Listed below are the maximum atomic spin moment and change in volume per atom of 11 point defects in crystals that contain silicon. All values are calculated, with PBE as the method and the unnamed code as the program.

```
crystal     crystal structure                      defect  max. spin moment of an atom (μB)  change in volume (%)
Zn2SiGeAs4                I-4  Fe-doped, cell of 32 atoms                              2.96                  -0.7
CoSi                CsCl type  Ni-doped, cell of 32 atoms                              0.66                   0.2
MgHfSi2O7                  C2  Cu-doped, cell of 44 atoms                              0.64                   0.3
TiCoSi                  P-62m  As-doped, cell of 27 atoms                              0.00                   0.4
LuScSi2O7                  C2   N-doped, cell of 33 atoms                              0.50                   0.8
Si3Ge3N8                  P-6   C-doped, cell of 42 atoms                              0.39                   0.9
Si3GeO8                  Immm  Fe-doped, cell of 36 atoms                              1.46                   1.0
Zn2SiSnO6                  R3  Ag-doped, cell of 40 atoms                              0.36                   2.7
TiSi2O6                    C2   P-doped, cell of 36 atoms                              0.33                   3.0
SiO2                   P3_121                    8.33% Al                              0.14                   3.1
Co3RuSi4                   R3                      25% Bi                              0.00                  20.2
```

The values of change in volume per atom are bounded by those of Co3RuSi4 with 25% Bi and Fe-doped Zn2SiGeAs4, at 20.2 % and -0.7 % respectively. The table shows a tendency for the maximum atomic spin moment to decrease as the change in volume per atom increases, though not without exceptions. This does not hold for Ag-doped Zn2SiSnO6 and As-doped TiCoSi. The change in volume per atom is 2.7 % for Ag-doped Zn2SiSnO6 and 0.4 % for As-doped TiCoSi, while the maximum atomic spin moment is 0.36 μB and 0.00 μB, so the maximum atomic spin moment of Ag-doped Zn2SiSnO6 is larger.